**Band gap, effective electron mass and density of crystals that contain sulfur**

Here are 9 crystals that contain sulfur. We calculated their band gap, effective electron mass and density with PBEsol, using VASP. The mean atomic mass is just the formula, worked out. No calculation needed.

| crystal | structure | band gap (eV) | mean atomic mass (u) | electron mass (mₑ) | density (g/cm³) |
|---|---|---|---|---|---|
| CaS | P6_3/mmc | 2.6 | 36.07 | 0.549 | 2.188 |
| LiGaSnS4 | I-4 | 2.3 | 46.23 | 0.354 | 3.377 |
| MgSc4ZnS8 | F-43m | 0.9 | 37.57 | 0.351 | 3.024 |
| Li2SeS | P6_3mc | 0.4 | 31.23 | 0.337 | 3.004 |
| Na7LiS4 | P-43m | 2.5 | 24.68 | 0.289 | 1.859 |
| YAgSO | R3m | 0.8 | 61.21 | 0.256 | 5.993 |
| Bi2SO2 | I4/mmm | 0.8 | 96.40 | 0.184 | 9.216 |
| AlAgTeS | C2 | 0.9 | 73.63 | 0.171 | 4.941 |
| ZnCd2HgS4 | P1 | 0.7 | 77.38 | 0.095 | 5.480 |

For the density, the two ends are Bi2SO2 at 9.216 g/cm³ and Na7LiS4 at 1.859 g/cm³. Put the density next to the mean atomic mass. Mostly, when one goes up, so does the other. But look at Li2SeS and CaS. Li2SeS has the higher density, 3.004 g/cm³ against 2.188 g/cm³. Yet its mean atomic mass is lower: 31.23 u against 36.07 u. CaS has heavier atoms than Li2SeS. Still, CaS is the less dense one. That is because its atoms take up more room: 27.37 Å³ per atom against 17.26 Å³. The volume difference is the whole story here. Mean density: 2.747 g/cm³ for the 3 crystals that contain lithium, 5.140 g/cm³ for the others. Calculations like these do not show if all these crystals can be made. Some of them exist only on paper.